## Density of states near the Fermi level and mean nearest-neighbour distance of films with (110) faces

We calculated the density of states near the Fermi level and mean nearest-neighbour distance of 7 films with (110) faces with PBE in GPAW 26.7.0, and the results are listed below.

```
crystal       crystal structure                    film  DOS within 0.2 eV of the Fermi level (states/eV per atom)  mean nearest-neighbour distance (Å)
Ta(110)                     bcc                   9.3 Å                                                        1.3                                 2.79
TiTaRe2(110)            Heusler                   4.5 Å                                                        1.2                                 2.61
K(110)                      bcc                  18.7 Å                                                        0.9                                 4.54
GaCo(110)             CsCl type                   8.1 Å                                                        0.8                                 2.46
TaMo(110)                     –  9 Å, Ta at the surface                                                        0.7                                 2.73
CrAu4(110)                 I4/m                   9.2 Å                                                        0.5                                 2.82
Tl2BiAs(110)                  –  9 Å, Bi at the surface                                                        0.2                                 2.76
```

Of all the crystals in the table, K(110) has the largest mean nearest-neighbour distance at 4.54 Å, while GaCo(110) has the smallest mean nearest-neighbour distance at 2.46 Å. For these crystals, the density of states near the Fermi level and the mean nearest-neighbour distance appear to vary independently of each other.